Below are 6 films that contain oxygen with their minimum direct gap and ionisation energy. The values were calculated with PBE+D3(BJ), using VASP. The structures used here were relaxed beforehand with r2SCAN.

| crystal | crystal structure | film | minimum direct gap (eV) | ionisation energy (eV) |
|---|---|---|---|---|
| NaHO(010) | P2_1/m | 10.1 Å | 2.77 | 4.17 |
| KSrCO3F(11-20) | P-6m2 | 13.1 Å | 3.62 | 5.42 |
| Zn2SiO4(010) | Pbam | 14.0 Å | 2.05 | 5.54 |
| SrBiIO2(100) | Cmcm | 11.7 Å | 1.65 | 5.98 |
| In2O3(0001) | R-3c | 7.3 Å | 1.59 | 6.43 |
| Li2SiO3(110) | Cmc2_1 | 9.2 Å | 4.58 | 6.78 |

Li2SiO3(110) has the largest minimum direct gap in the table (4.58 eV). The smallest minimum direct gap belongs to In2O3(0001) (1.59 eV). For this set, the ionisation energy and the minimum direct gap appear unrelated.